### Calculated values of band gap, volume per atom and maximum zone-centre phonon frequency without LO shift for crystals of space group C2/m

The table below lists the band gap, volume per atom and maximum zone-centre phonon frequency without LO shift of 6 crystals of space group C2/m, which I calculated with PBE in VASP. I derived the mean atomic mass from the chemical formula, not from the calculations.

```
crystal    band gap (eV)  mean atomic mass (u)  volume per atom (Å³)  max. phonon at Γ, no LO shift (cm⁻¹)
Nb2Mo3             0.000                    95                16.589                                 242.7
NbW2Si6            0.000                    70                14.023                                 398.4
Al3InN4            2.892                    31                 9.654                                 697.7
AlGaCu2O4          1.262                    36                10.853                                 703.5
Si3SnO8            3.053                    28                 9.069                                 847.0
Hf2In2O7           2.591                    64                15.527                                 887.5
```

Looking at the band gaps and mean atomic masses together, a larger band gap is mostly accompanied by a lower mean atomic mass. This does not hold for Hf2In2O7 and AlGaCu2O4. Although the band gap of Hf2In2O7 is larger (2.591 eV compared with 1.262 eV), its mean atomic mass of 64 u is higher than the 36 u of AlGaCu2O4. Averaged over the 3 crystals that contain oxygen, the band gap is 2.302 eV. For the remaining crystals, the mean is 0.964 eV.

I note that PBE usually gives band gaps smaller than those measured. I note that PBE usually overestimates volumes slightly, which makes the densities slightly too low.